Band gaps for a set of crystals of space group Cm

The following values of the band gaps refer to 9 crystals of space group Cm and were obtained from rSCAN calculations performed with GPAW. The calculations start from structures that had already been relaxed at the r2SCAN level. While the other quantities are calculated, the mean atomic mass is fixed by the chemical formula.

| crystal | band gap (eV) | mean atomic mass (u) |
|---|---|---|
| Si5Ge4SnC2 | 0.000 | 48 |
| Si6Ge3Sn2C | 0.000 | 53 |
| ScTa2InO8 | 3.463 | 54 |
| Si3Ge2Sn | 0.273 | 58 |
| SiGeSn | 0.333 | 73 |
| Ga2InAs3 | 0.413 | 80 |
| CsGeBr2Cl | 1.604 | 80 |
| Si2Ge2SnPb | 0.000 | 88 |
| SiGePb | 0.000 | 103 |

Within this table, the band gap and the mean atomic mass show no clear relation to each other.